## Crystals that contain tungsten: degree of spin polarisation near the Fermi level and net spin moment per atom

We report here the degree of spin polarisation near the Fermi level and net spin moment per atom of 6 crystals that contain tungsten, each calculated with PBE in SIESTA. For the geometries, we relied on an earlier relaxation with PBEsol.

```
crystal           degree of spin polarisation (%)  net moment per atom (μB)
TiCo4W (F-43m)                               5.08                      0.09
Co3W (P6_3/mmc)                             11.26                      0.21
CrWCN (I-4m2)                               20.84                      0.52
Co2W (I4/mmm)                               38.36                      0.75
MnW2Si (Heusler)                            40.26                      0.39
Co4Ni3W (P-4m2)                             70.55                      0.69
```

Among the crystals listed, the largest net spin moment per atom is found for Co2W, at 0.75 μB, while TiCo4W has the smallest, at 0.09 μB. Across the table, degree of spin polarisation near the Fermi level and net spin moment per atom broadly rise together. One departure from this trend involves MnW2Si and CrWCN: although the degree of spin polarisation near the Fermi level of MnW2Si is higher (40.26 % versus 20.84 %), its net spin moment per atom, 0.39 μB, is smaller than that of CrWCN, 0.52 μB.